Here are 7 crystals of space group R3m with their density and minimum direct gap, calculated with HISS using the unnamed code.

```
crystal,density (g/cm³),minimum direct gap (eV)
Al2GaIn2N5,5.7,2.7
MgGaInO4,5.7,5.1
Al2GaIn2Sb5,5.2,0.9
Al2GaIn2As5,4.9,1.4
MgGaInSe4,4.9,0.8
ZnS,4.1,4.0
Al2GaIn2P5,3.8,2.4
```

As far as this table goes, knowing the minimum direct gap tells you little about the density.